**Crystals of space group R-3c that contain oxygen and their calculated band gap and mean nearest-neighbour distance**

Table 1 gives calculated values of band gap and mean nearest-neighbour distance for 13 crystals of space group R-3c that contain oxygen. The calculations used PBEsol and were run in Quantum ESPRESSO. The mean atomic mass requires no calculation beyond the formula of each crystal.

```
crystal    band gap (eV)  mean nearest-neighbour distance (Å)  mean atomic mass (u)
Ba4ZrO6              3.2                                 2.36                 66.96
Sr4PtO6              2.2                                 2.24                 58.32
CdTiO3               2.1                                 2.01                 41.65
LiZn3SbO6            1.6                                 1.98                 38.26
CdGeO3               1.1                                 1.97                 46.61
LiTaO3               3.3                                 1.97                 47.18
TiZnO3               2.4                                 1.93                 32.25
LiOsO3               0.0                                 1.91                 49.03
CaGeO3               2.9                                 1.83                 32.14
CaSiO3               3.6                                 1.73                 23.23
KBe2BO3F2            6.2                                 1.59                 17.10
CaCO3                5.0                                 1.50                 20.02
CoCO3                0.0                                 1.45                 23.79
```

Where the mean atomic mass is higher, the mean nearest-neighbour distance is usually larger as well. The trend does not hold for LiOsO3 relative to LiZn3SbO6. The mean atomic mass is higher for LiOsO3 (49.03 u) than for LiZn3SbO6 (38.26 u). The mean nearest-neighbour distance of LiOsO3 (1.91 Å) is nonetheless smaller than that of LiZn3SbO6 (1.98 Å).